Here we turn to 8 crystals that contain oxygen. Their volume per atom and shear modulus, as calculated with PBEsol in Quantum ESPRESSO 7.5, are listed in the table that follows.

| crystal | structure | volume per atom (Å³) | shear modulus (GPa) |
|---|---|---|---|
| CuO | zinc blende | 11.0 | 17.0 |
| Na2GaH4ClO4 | P4/nmm | 12.1 | 16.2 |
| BaTiO3 | cubic perovskite | 12.6 | 116.4 |
| Ba2LiBrO6 | Fm-3m | 13.0 | 47.7 |
| SnPbO3 | cubic perovskite | 13.5 | 87.0 |
| InCuO2 | R-3m | 13.5 | 37.2 |
| Ba2ZrTiO6 | P4mm | 13.8 | 94.0 |
| CdO | P4_2/mnm | 17.0 | 13.4 |

The volume per atom is largest for CdO, where it reaches 17.0 Å³, and smallest for CuO, where it comes to 11.0 Å³. In this table, the shear modulus and the volume per atom show no clear relation to each other.